## Calculated electron–phonon coupling constant and density across crystals of three elements

For 7 crystals of three elements, the electron–phonon coupling constant and density listed here were calculated with PBEsol, using the unnamed code.

<table>
<tr><th>crystal</th><th>electron–phonon coupling λ</th><th>density (g/cm³)</th></tr>
<tr><td>ScNiGe (P-62m)</td><td>0.3</td><td>6.516</td></tr>
<tr><td>LaNi2P2 (I4/mmm)</td><td>0.3</td><td>7.086</td></tr>
<tr><td>TiTaCo6 (P-6m2)</td><td>0.3</td><td>10.693</td></tr>
<tr><td>TiNb2Si6 (C222)</td><td>0.2</td><td>5.226</td></tr>
<tr><td>Ta3MoN4 (P-6m2)</td><td>0.5</td><td>13.804</td></tr>
<tr><td>NbWGe4 (P4/mmm)</td><td>0.2</td><td>10.202</td></tr>
<tr><td>AgPtMo6 (Pm-3)</td><td>0.7</td><td>11.892</td></tr>
</table>

- In general, a higher density goes together with a larger electron–phonon coupling constant, though not in every case.
- Against this tendency, NbWGe4 has a higher density than ScNiGe (10.202 g/cm³ against 6.516 g/cm³) but a smaller electron–phonon coupling constant (0.2 against 0.3).
- With 13.804 g/cm³, Ta3MoN4 has the highest density in the table, and TiNb2Si6 has the lowest, at 5.226 g/cm³.